We calculated the maximum atomic spin moments of 17 crystals that contain iron with LDA, using FLEUR, and the results are listed below. Structure relaxation was done beforehand, using PBEsol. The mean atomic mass in the table is not a calculated result. It follows directly from the formula.

```
crystal      structure  max. spin moment of an atom (μB)  mean atomic mass (u)
MnFePt6          Fm-3m                              3.49                   160
FeNiPt2           Cmmm                              2.83                   126
TlFe3Te3        P6_3/m                              1.97                   108
FePdSn2         P6/mmm                              1.66                   100
TlFeCo2        Heusler                              2.78                    95
InFeCo2        Heusler                              2.74                    72
MnFeNi9Pt         Amm2                              2.84                    70
FeAs              Pnma                              0.66                    65
GaFe         CsCl type                              0.63                    63
Fe2Ni9Pd          Cmmm                              2.71                    62
MnFeNi9Pd         Amm2                              2.77                    62
CrFe2Co2Ni7      P-4m2                              2.76                    58
FeCo              Cmmm                              2.46                    57
NbFeSn2O6       P4/mmm                              2.13                    48
Cr2FeS4         spinel                              2.55                    41
BaTiFe2O6           R3                              3.41                    39
Fe7O8             R-3m                              3.39                    35
```

MnFePt6 comes out on top in maximum atomic spin moment, at 3.49 μB, while GaFe sits at the bottom with 0.63 μB. Knowing the maximum atomic spin moment of one of these crystals tells you little about its mean atomic mass.